Ionisation energy and band gap of films with (0001) faces that contain oxygen

Listed below are ionisation energy and band gap of 7 films with (0001) faces that contain oxygen. Every value was calculated with r2SCAN+rVV10 using VASP. All structures come from an earlier relaxation with PBEsol, a different method.

| crystal | crystal structure | film | ionisation energy (eV) | band gap (eV) |
|---|---|---|---|---|
| La2O3(0001) | P-3m1 | 12.1 Å | 5.8 | 4.438 |
| SiO2(0001) | P3_121 | 10.9 Å | 8.7 | 4.290 |
| MgTiO3(0001) | – | 9 Å, Mg at the surface | 6.3 | 4.128 |
| MgTi2SnO6(0001) | – | 9 Å, Sn at the surface | 6.2 | 3.175 |
| SrMgTi2O6(0001) | – | 9 Å, Sr at the surface | 3.4 | 2.940 |
| Si7Se2O12(0001) | – | 13 Å, Se at the surface | 6.8 | 2.896 |
| MgTi2GeO6(0001) | – | 9 Å, Ge at the surface | 6.5 | 2.735 |

Here, knowing the band gap of a crystal says little about its ionisation energy. A clear contrast appears between SrMgTi2O6(0001) and Si7Se2O12(0001): nearly equal in band gap (2.940 eV, 2.896 eV), they differ in ionisation energy (3.4 eV, 6.8 eV).